The table lists the Young's modulus, bulk modulus, elastic constant C13 and formation energy of 10 crystals that contain germanium, calculated with MACE-MPA-0 in MACE 0.3.16.

```json
[
  {"crystal": "GePb9 (R3m)", "Young's modulus (GPa)": 15, "bulk modulus (GPa)": 29, "C13 (GPa)": 23.9, "formation energy (eV/atom)": 0.298},
  {"crystal": "GaRu3Ge2 (P6/mmm)", "Young's modulus (GPa)": 132, "bulk modulus (GPa)": 152, "C13 (GPa)": 116.2, "formation energy (eV/atom)": -0.072},
  {"crystal": "GaIr3Ge2 (P6/mmm)", "Young's modulus (GPa)": 192, "bulk modulus (GPa)": 188, "C13 (GPa)": 109.1, "formation energy (eV/atom)": -0.200},
  {"crystal": "Co4PtRu2Si2Ge2 (P3m1)", "Young's modulus (GPa)": 130, "bulk modulus (GPa)": 192, "C13 (GPa)": 134.9, "formation energy (eV/atom)": -0.239},
  {"crystal": "Pt6SiGe2 (P-62m)", "Young's modulus (GPa)": 93, "bulk modulus (GPa)": 201, "C13 (GPa)": 174.8, "formation energy (eV/atom)": -0.452},
  {"crystal": "Ta3Ru3SiGe2 (P-6)", "Young's modulus (GPa)": 188, "bulk modulus (GPa)": 227, "C13 (GPa)": 190.5, "formation energy (eV/atom)": -0.455},
  {"crystal": "MgGeN2 (I-42d)", "Young's modulus (GPa)": 201, "bulk modulus (GPa)": 146, "C13 (GPa)": 123.7, "formation energy (eV/atom)": -0.616},
  {"crystal": "NdGaGe (P-6m2)", "Young's modulus (GPa)": 114, "bulk modulus (GPa)": 71, "C13 (GPa)": 40.3, "formation energy (eV/atom)": -0.710},
  {"crystal": "Cu4SiGeO8 (I-4)", "Young's modulus (GPa)": 61, "bulk modulus (GPa)": 111, "C13 (GPa)": 101.9, "formation energy (eV/atom)": -1.274},
  {"crystal": "ZnCdGePbO6 (R3)", "Young's modulus (GPa)": 106, "bulk modulus (GPa)": 134, "C13 (GPa)": 81.6, "formation energy (eV/atom)": -1.360}
]
```

The elastic constant C13 and the bulk modulus tend to rise together. Compare MgGeN2 with GaIr3Ge2: the elastic constant C13 is 123.7 GPa and 109.1 GPa, so MgGeN2 has the higher elastic constant C13. The bulk modulus of MgGeN2 (146 GPa) is nevertheless lower than that of GaIr3Ge2 (188 GPa).

The highest bulk modulus belongs to Ta3Ru3SiGe2 (227 GPa), the lowest bulk modulus to GePb9 (29 GPa). The 3 crystals that contain ruthenium have a mean bulk modulus of 190 GPa. The others have a mean of 126 GPa.